For 13 crystals that contain copper, maximum zone-centre phonon frequency without LO shift, Young's modulus, bulk modulus and density were calculated with PET-OMat-S+D3(BJ), using UPET 0.3.1. The results are collected below.

| crystal | max. phonon at Γ, no LO shift (cm⁻¹) | Young's modulus (GPa) | bulk modulus (GPa) | density (g/cm³) |
|---|---|---|---|---|
| LuCuBiI (P3m1) | 165 | 5.6 | 33 | 8.15 |
| GaCuW2O8 (P2) | 826 | 183.1 | 159 | 7.89 |
| Cu2HgGeTe4 (I-42m) | 227 | 48.1 | 52 | 6.70 |
| YCuSe2 (P2_1/c) | 216 | 90.2 | 72 | 6.37 |
| GaInCu2O4 (R-3m) | 711 | 102.0 | 137 | 6.24 |
| GaCuI4 (C2/m) | 180 | 30.3 | 23 | 5.92 |
| CdCu4HgSi2Se8 (Pm) | 408 | 59.9 | 67 | 5.88 |
| AlInCu2O4 (R-3m) | 738 | 117.6 | 145 | 5.82 |
| AlGaCu2Te4 (I-4) | 311 | 61.8 | 56 | 5.67 |
| Cu3SbS3 (R3c) | 370 | 48.6 | 49 | 5.63 |
| In5CuSe4S4 (Cmm2) | 335 | 46.1 | 35 | 4.97 |
| Al3CuP2Se2 (P-4m2) | 454 | 95.9 | 80 | 3.65 |
| Cu2GeCl6 (R-3) | 292 | 34.6 | 20 | 3.59 |

The highest maximum zone-centre phonon frequency without LO shift belongs to GaCuW2O8 with 826 cm⁻¹, the lowest maximum zone-centre phonon frequency without LO shift to LuCuBiI with 165 cm⁻¹. A higher maximum zone-centre phonon frequency without LO shift tends to come with a higher Young's modulus. In5CuSe4S4 and YCuSe2 go against this. In5CuSe4S4 has the higher maximum zone-centre phonon frequency without LO shift (335 cm⁻¹ against 216 cm⁻¹), yet its Young's modulus, 46.1 GPa, is lower than that of YCuSe2, 90.2 GPa. The mean maximum zone-centre phonon frequency without LO shift is 758 cm⁻¹ among the 3 crystals that contain oxygen and 296 cm⁻¹ among the others.